# Crystals that contain silicon, calculated density, formation energy and volume per atom

The table lists density, formation energy and volume per atom for 17 crystals that contain silicon, calculated with PBEsol in the unnamed plane-wave code. The mean atomic mass column comes from the formula alone.

| crystal | density (g/cm³) | mean atomic mass (u) | formation energy (eV/atom) | volume per atom (Å³) |
|---|---|---|---|---|
| Si5C3 (P3m1) | 3.024 | 22 | 0.101 | 12.1 |
| Si2Ge5Sn2Pb (C2) | 5.569 | 86 | 0.095 | 25.8 |
| Mo2SiGe (Heusler) | 8.511 | 73 | -0.057 | 14.3 |
| Co2Si2Ge (I4/mmm) | 6.030 | 49 | -0.121 | 13.6 |
| NbSi2 (P6/mmm) | 5.716 | 50 | -0.177 | 14.4 |
| HfWSi (I4mm) | 13.172 | 130 | -0.262 | 16.4 |
| CdCo6Cu2Si3 (Cmmm) | 8.445 | 56 | -0.274 | 11.1 |
| ZrRu6Si3Ge3 (P-6m2) | 8.681 | 77 | -0.320 | 14.7 |
| PtIr4RuSi6 (I-42m) | 11.005 | 103 | -0.349 | 15.5 |
| Pd3PtSi8 (C2/m) | 6.555 | 62 | -0.363 | 15.6 |
| FeNiSi4 (R-3m) | 4.936 | 38 | -0.480 | 12.7 |
| Co2NiRuSi8 (Cmmm) | 5.286 | 42 | -0.497 | 13.2 |
| Pd3PtSi2Ge2 (Pm) | 9.732 | 89 | -0.584 | 15.3 |
| ZrTiTaSi6 (P2) | 6.103 | 54 | -0.623 | 14.8 |
| Pt8Si3Ge (P2/m) | 15.262 | 143 | -0.662 | 15.6 |
| NiPd2Ir5Si8 (Cm) | 10.841 | 91 | -0.731 | 14.0 |
| Si2N2O (Cmc2_1) | 2.779 | 20 | -1.732 | 12.0 |

In most cases a crystal with a larger volume per atom also has a higher mean atomic mass. The trend does not hold for Pd3PtSi8 and NiPd2Ir5Si8. Pd3PtSi8 has the larger volume per atom, 15.6 Å³ against 14.0 Å³, but its mean atomic mass is lower, 62 u against 91 u. Si2Ge5Sn2Pb has the largest volume per atom (25.8 Å³), CdCo6Cu2Si3 the smallest volume per atom (11.1 Å³). Although Pd3PtSi2Ge2 and Pt8Si3Ge have almost equal volume per atom (15.3 Å³, 15.6 Å³), the mean atomic mass is 89 u for Pd3PtSi2Ge2 and 143 u for Pt8Si3Ge.